Crystals of the CdI2 type that contain platinum, calculated mean nearest-neighbour distance, Fermi velocity, density of states near the Fermi level and lattice parameter c

This memo covers 9 crystals of the CdI2 type that contain platinum. Their mean nearest-neighbour distance, Fermi velocity, density of states near the Fermi level and lattice parameter c were calculated with VASP 6.6.1 using PBE, and the results are tabulated below.

| crystal | mean nearest-neighbour distance (Å) | mean Fermi velocity (×10⁵ m/s) | DOS within 0.2 eV of the Fermi level (states/eV per atom) | c (Å) |
|---|---|---|---|---|
| Ni2Pt | 2.523 | 2.809 | 1.59 | 6.266 |
| PtAs2 | 2.549 | 10.123 | 0.46 | 4.972 |
| Cu2Pt | 2.587 | 8.055 | 0.37 | 6.393 |
| PtRu2 | 2.637 | 5.107 | 1.06 | 6.730 |
| Pt2Rh | 2.743 | 3.505 | 1.92 | 6.785 |
| Pd2Pt | 2.781 | 2.931 | 2.04 | 6.847 |
| PdPt2 | 2.790 | 3.355 | 1.90 | 6.878 |
| PtBi2 | 2.797 | 8.241 | 0.63 | 5.587 |
| AuPt2 | 2.822 | 3.966 | 1.21 | 7.064 |

There is a general tendency for the density of states near the Fermi level to be lower where the Fermi velocity is higher. Pt2Rh and Ni2Pt are an exception: the Fermi velocity of Pt2Rh is higher (3.505 ×10⁵ m/s against 2.809 ×10⁵ m/s), but its density of states near the Fermi level of 1.92 states/eV per atom is higher than that of Ni2Pt (1.59 states/eV per atom). The highest density of states near the Fermi level belongs to Pd2Pt (2.04 states/eV per atom) and the lowest to Cu2Pt (0.37 states/eV per atom).